## Table of formation energies for crystals that contain tantalum

For 13 crystals that contain tantalum, the formation energies were calculated with PBE, using GPAW, and are given in the following table. The mean atomic mass is determined by the formula alone and requires no calculation.

| crystal | mean atomic mass (u) | formation energy (eV/atom) |
|---|---|---|
| TaNbO5 (C2/m) | 50.55 | −2.74 |
| Ta3Mo3Si2C4 (P-3m1) | 77.91 | −0.31 |
| Ta3Ge (Pm-3n) | 153.87 | −0.15 |
| Ta2W3MoN6 (Amm2) | 91.12 | −0.47 |
| Ta3Al3C5 (P6_3/mmc) | 62.17 | −0.32 |
| SrTaNb2C6 (Cm) | 52.64 | 0.10 |
| TaNb3Bi4 (Pmm2) | 161.95 | 0.34 |
| LaTaP2Cl2 (R-3m) | 75.45 | −0.70 |
| Na3TaH6O7 (R3) | 21.64 | −1.60 |
| LuTaO4 (P2_1/c) | 69.99 | −3.17 |
| TaNb2C3 (C2/c) | 67.13 | −0.65 |
| ScTaPd2Pb2 (R3m) | 142.19 | −0.30 |
| MgTaHg6 (P-6m2) | 176.10 | 0.22 |

The highest formation energy in the table belongs to TaNb3Bi4, with 0.34 eV/atom, and the lowest to LuTaO4, with −3.17 eV/atom. A higher formation energy goes, as a rule, with a higher mean atomic mass.

A counterexample is provided by SrTaNb2C6 and Ta2W3MoN6. The formation energy is 0.10 eV/atom for SrTaNb2C6 and −0.47 eV/atom for Ta2W3MoN6, so that of SrTaNb2C6 is higher. The mean atomic mass is 52.64 u for SrTaNb2C6 and 91.12 u for Ta2W3MoN6, so that of SrTaNb2C6 is lower. Another case of this kind concerns Ta3Al3C5 and LaTaP2Cl2. Although the formation energy of Ta3Al3C5 (−0.32 eV/atom) is higher than that of LaTaP2Cl2 (−0.70 eV/atom), the mean atomic mass of Ta3Al3C5, 62.17 u, is lower than the 75.45 u found for LaTaP2Cl2. The mean formation energy is −2.50 eV/atom over the 3 crystals that contain oxygen and −0.22 eV/atom over the remaining ones.